For each of 7 point defects in crystals that contain titanium, the density of states near the Fermi level and distance to the site's neighbours were calculated with r2SCAN+rVV10, using VASP 6.6.1, and are entered in the table.

| crystal | crystal structure | defect | DOS within 0.4 eV of the Fermi level (states/eV per atom) | mean distance to neighbours (Å) |
|---|---|---|---|---|
| Ti3Pb | P6_3/mmc | 25% Mg, +1.2% biaxial strain in the (0001) plane | 1.091 | 2.960 |
| TiMoSe4 | P-6m2 | 25% As | 0.545 | 2.513 |
| TiBrO | Pmmn | 12.5% Te | 0.522 | 2.627 |
| ZrTiN2 | P4/mmm | 25% O | 0.509 | 2.240 |
| Hf3Ti2N5 | Immm | 20% C | 0.330 | 2.183 |
| Ti4TaC5 | R-3m | 6.67% N | 0.222 | 2.208 |
| TiMo3S8 | P-6m2 | 16.7% Nb | 0.221 | 2.450 |

Most crystals with a larger distance to the site's neighbours have a higher density of states near the Fermi level too, but the trend is not strict. TiMo3S8 with 16.7% Nb goes against this: its distance to the site's neighbours is larger than that of Hf3Ti2N5 with 20% C (2.450 Å against 2.183 Å), yet its density of states near the Fermi level of 0.221 states/eV per atom is lower than the 0.330 states/eV per atom of Hf3Ti2N5 with 20% C. Ti3Pb with 25% Mg has the largest distance to the site's neighbours, at 2.960 Å. Hf3Ti2N5 with 20% C has the smallest, at 2.183 Å.